Calculated mean nearest-neighbour distance, surface energy, band gap and electron affinity of films that contain sulfur

Below are 8 films that contain sulfur with their mean nearest-neighbour distance, surface energy, band gap and electron affinity. We computed them with PBEsol, using Quantum ESPRESSO.

| crystal | crystal structure | film | mean nearest-neighbour distance (Å) | surface energy (J/m²) | band gap (eV) | electron affinity (eV) |
|---|---|---|---|---|---|---|
| La2SO2(10-11) | P-3m1 | 9.3 Å | 2.47 | 0.6 | 2.9 | 2.00 |
| SnPbSeS(11-20) | R3m | 4.2 Å | 2.67 | 0.2 | 1.3 | 3.39 |
| SrCu2S2(100) | I4/mmm | 11.2 Å | 2.39 | 0.9 | 0.3 | 3.50 |
| ZnS(11-20) | R3m | 7.6 Å | 2.26 | 0.5 | 2.6 | 3.55 |
| Pb4TeSe2S(100) | I4/mmm | 9.2 Å | 2.95 | 0.3 | 0.3 | 3.87 |
| SnS(010) | Pnma | 4.0 Å | 2.56 | 0.3 | 1.2 | 3.99 |
| CdS(11-20) | wurtzite | 6.2 Å | 2.47 | 0.4 | 2.0 | 4.07 |
| In2S3(0001) | R-3c | 8.8 Å | 2.57 | 0.1 | 1.8 | 5.08 |

The largest mean nearest-neighbour distance is found for Pb4TeSe2S(100) (2.95 Å), the smallest mean nearest-neighbour distance for ZnS(11-20) (2.26 Å). Crystals with a higher surface energy mostly have a smaller mean nearest-neighbour distance. Pb4TeSe2S(100) and In2S3(0001) break the trend. With 0.3 J/m², the surface energy of Pb4TeSe2S(100) is higher than the 0.1 J/m² of In2S3(0001). The mean nearest-neighbour distance of Pb4TeSe2S(100) is larger, though: 2.95 Å against 2.57 Å.